# Calculated values of maximum atomic spin moment, maximum gap near the Fermi level and distance to the site's neighbours for point defects in crystals that contain yttrium

The table below lists the maximum atomic spin moment, maximum gap near the Fermi level and distance to the site's neighbours of 10 point defects in crystals that contain yttrium, which I calculated with PBEsol in the unnamed plane-wave code.

```
crystal   crystal structure                      defect  max. spin moment of an atom (μB)  max. gap near the Fermi level (eV)  mean distance to neighbours (Å)
Y2ScInN4                 Cm                      25% Ba                             0.271                                0.94                            2.615
Y2Sc4O9                  R3                     5.56% N                             0.585                                2.45                            2.348
LaLuY2O6                 Pm  Hf-doped, cell of 30 atoms                             0.066                                3.26                            2.187
Y2Ti2O7               Fd-3m   F-doped, cell of 44 atoms                             0.203                                2.56                            2.137
YScSiO5                  C2  Cl-doped, cell of 32 atoms                             0.223                                4.20                            2.135
YAlO3                   R32  Ge-doped, cell of 40 atoms                             0.185                                1.99                            2.117
YCuO2                  R-3m  Ti-doped, cell of 28 atoms                             0.642                                2.14                            2.069
LaYNb2O8                 C2                      25% Zr                             0.145                                3.58                            2.017
YNbO4                  P2/c                     6.25% N                             0.455                                2.17                            1.973
YTaO4                  C2/c                      25% Mo                             0.507                                2.53                            1.876
```

Y2ScInN4 with 25% Ba has the largest distance to the site's neighbours in the table, at 2.615 Å, while the smallest distance to the site's neighbours, 1.876 Å, belongs to YTaO4 with 25% Mo. For these crystals, knowing the distance to the site's neighbours says little about the maximum atomic spin moment. The mean distance to the site's neighbours is 2.366 Å among the 3 crystals that contain scandium and 2.054 Å among the others.